Here we report the ionisation energy, minimum direct gap, electron affinity and mean nearest-neighbour distance for 14 films with (001) faces, all calculated with r2SCAN using VASP 6.6.1.

| crystal | crystal structure | film | ionisation energy (eV) | minimum direct gap (eV) | electron affinity (eV) | mean nearest-neighbour distance (Å) |
|---|---|---|---|---|---|---|
| Cs2Se(001) | Pnma | 21.4 Å | 2.9 | 2.1 | 0.80 | 3.55 |
| PbSe(001) | rock salt | 12.4 Å | 4.6 | 1.4 | 3.26 | 2.86 |
| OsS2(001) | Pa-3 | 8.4 Å | 5.0 | 0.8 | 4.16 | 2.24 |
| LiScO2(001) | P4_12_12 | 4.9 Å | 5.1 | 3.7 | 1.36 | 1.90 |
| InCl(001) | Cmcm | 11.2 Å | 5.2 | 2.1 | 3.22 | 2.80 |
| Ag4WO4(001) | I4/mmm | 9.7 Å | 5.4 | 1.7 | 3.73 | 2.11 |
| MgSe(001) | rock salt | 8.2 Å | 5.6 | 3.0 | 3.12 | 2.67 |
| LuAgSe2(001) | P2_12_12_1 | 6.7 Å | 6.5 | 2.8 | 3.78 | 2.56 |
| SnO2(001) | Fd-3m | 11.2 Å | 6.5 | 1.6 | 4.93 | 2.08 |
| In2O3(001) | C2/m | 13.2 Å | 6.7 | 1.4 | 5.38 | 2.13 |
| MgGeO3(001) | Pnma | 7.4 Å | 7.0 | 2.4 | 4.58 | 1.90 |
| TiO2(001) | rutile | 5.9 Å | 7.1 | 3.1 | 4.02 | 1.80 |
| BiVO4(001) | I4_1/a | 8.7 Å | 7.5 | 2.3 | 5.24 | 1.83 |
| KTcO4(001) | I4_1/a | 12.6 Å | 7.9 | 3.7 | 4.18 | 1.89 |

As a rule, though not without exceptions, the ionisation energy is higher where the electron affinity is larger. OsS2(001) breaks the pattern relative to MgSe(001). Its electron affinity is larger (4.16 eV against 3.12 eV), while its ionisation energy is lower (5.0 eV against 5.6 eV). The electron affinity ranges from 0.80 eV for Cs2Se(001) to 5.38 eV for In2O3(001). OsS2(001) and KTcO4(001) have nearly the same electron affinity (4.16 eV and 4.18 eV) but clearly different ionisation energies (5.0 eV and 7.9 eV).